Computed Poisson's ratio, volume per atom and shear modulus of crystals of four elements

The table below lists the Poisson's ratio, volume per atom and shear modulus of 9 crystals of four elements. All values were calculated with SevenNet-l3i5+D3(BJ) in SevenNet.

```
crystal           Poisson's ratio  volume per atom (Å³)  shear modulus (GPa)
Mg2SiGeN4 (Pc)              0.267                 11.20                90.83
AlGa2InO6 (Cm)              0.227                 11.34                43.71
ScZnInO4 (R3m)              0.346                 12.84                49.59
SrCaHf2O6 (Imm2)            0.280                 13.27                84.69
ScInCdO4 (R3m)              0.382                 13.96                35.41
CsNaI2O8 (R-3m)             0.304                 18.57                 6.79
Li2YBiS4 (C2/m)             0.276                 20.03                26.98
HfSn2Se4S2 (Cm)             0.269                 24.45                17.27
Zn3CdHg2Se6 (Cm)            0.384                 25.92                13.59
```

The volume per atom and the shear modulus tend to run in opposite directions here. Where the volume per atom is larger, the shear modulus is mostly lower. SrCaHf2O6 and AlGa2InO6 show an exception. The volume per atom is larger for SrCaHf2O6 (13.27 Å³, against 11.34 Å³ for AlGa2InO6), yet the shear modulus of SrCaHf2O6 is higher: 84.69 GPa against 43.71 GPa. The volume per atom ranges from 11.20 Å³ for Mg2SiGeN4 to 25.92 Å³ for Zn3CdHg2Se6.